# Calculated work function and density of states near the Fermi level of films that contain bismuth

The work function and density of states near the Fermi level of 20 films that contain bismuth in this table come from r2SCAN calculations in the unnamed plane-wave code.

| crystal | crystal structure | film | work function (eV) | DOS within 0.2 eV of the Fermi level (states/eV per atom) |
|---|---|---|---|---|
| Ba2FeBiO6(110) | Fm-3m | 11.7 Å | 4.76 | 0.04 |
| GaBi(110) | zinc blende | 6.7 Å | 4.25 | 0.08 |
| InBiS2(100) | P2_1/m | 12.5 Å | 4.54 | 0.11 |
| Y2BiO2(100) | I4/mmm | 9.7 Å | 2.88 | 0.18 |
| ThBi2(100) | P4/nmm | 4.5 Å | 4.79 | 0.33 |
| Sr2SnBiP2(110) | P4mm | 9.4 Å | 3.65 | 0.34 |
| AgPtBi2(10-10) | P-3m1 | 11.5 Å | 4.14 | 0.41 |
| SnBi2(11-20) | – | 14 Å, Sn at the surface | 4.20 | 0.44 |
| PbBi(110) | P4/mmm | 5.0 Å | 3.59 | 0.44 |
| In2Ni3Bi2(001) | C2/m | 10.5 Å | 3.90 | 0.46 |
| ThBiSe(100) | P4/nmm | 10.8 Å | 3.85 | 0.47 |
| CuBi(11-20) | NiAs type | 11.1 Å | 4.32 | 0.48 |
| AgSnBi(11-20) | R-3m | 4.5 Å | 4.35 | 0.51 |
| InSnBi(100) | I4mm | 3.6 Å | 4.04 | 0.52 |
| Ni3Sn3Bi(010) | Cm | 10.2 Å | 4.47 | 0.55 |
| Co2Sn3Bi(101) | – | 8 Å, Bi at the surface | 4.05 | 0.75 |
| Ti10Ta5Bi3As2(110) | – | 12 Å, As at the surface | 4.14 | 0.78 |
| Ti10Ta5Bi3Sb2(110) | – | 12 Å, Sb at the surface | 4.26 | 0.79 |
| Ti10Ta5Bi3P2(110) | – | 12 Å, P at the surface | 4.05 | 0.81 |
| Ti2TaBi(110) | P4/mmm | 7.4 Å | 4.20 | 1.09 |

ThBi2(100) has the largest work function in the table, 4.79 eV, and Y2BiO2(100) the smallest, 2.88 eV. Sorting by the density of states near the Fermi level leaves the work function without a clear pattern.